A table of maximum shift of a host atom, outward shift of the neighbours and density of states near the Fermi level for sulfur vacancies

For this exercise we take 8 sulfur vacancies and tabulate their maximum shift of a host atom, outward shift of the neighbours and density of states near the Fermi level, values that were calculated with PBE+D3(BJ) using the unnamed code.

```
crystal     crystal structure                                      defect  max. shift of a host atom (Å)  mean outward shift of neighbours (Å)  DOS within 0.4 eV of the Fermi level (states/eV per atom)
NbSeS                  P6_3mc                 S vacancy, cell of 23 atoms                          0.363                                  0.18                                                        0.6
VSeS                    P-6m2   S vacancy (site 1 of 2), cell of 35 atoms                          1.206                                  0.43                                                        0.5
TiNbS4                  P-6m2  S vacancy (next to 3 Ti), cell of 23 atoms                          0.747                                  0.24                                                        0.5
LiTi3S6                 P-3m1   S vacancy (site 3 of 3), cell of 39 atoms                          0.074                                  0.06                                                        0.5
HfNb2SnS8                P3m1   S vacancy (site 2 of 8), cell of 47 atoms                          0.029                                  0.02                                                        0.4
HfTaSeS3                 P3m1   S vacancy (site 1 of 3), cell of 23 atoms                          0.079                                 -0.05                                                        0.3
TaMo3S8                  Pmm2   S vacancy (site 1 of 4), cell of 23 atoms                          0.043                                 -0.02                                                        0.3
TaMo3Se2S6               Imm2  S vacancy (next to 3 Mo), cell of 23 atoms                          0.043                                 -0.02                                                        0.3
```

The outward shift of the neighbours is largest for the S vacancy in VSeS, at 0.43 Å, and smallest for the S vacancy in HfTaSeS3, at -0.05 Å. If we order the crystals by density of states near the Fermi level, the outward shift of the neighbours mostly increases along the list, so a higher density of states near the Fermi level tends to come with a larger outward shift of the neighbours. One exception is the S vacancy in NbSeS compared with the S vacancy in VSeS. Its density of states near the Fermi level of 0.6 states/eV per atom exceeds the 0.5 states/eV per atom of the S vacancy in VSeS, while its outward shift of the neighbours of 0.18 Å is smaller than the 0.43 Å of the S vacancy in VSeS. Among the crystals, 3 contain tantalum. Their mean outward shift of the neighbours is -0.03 Å, against 0.19 Å for the others.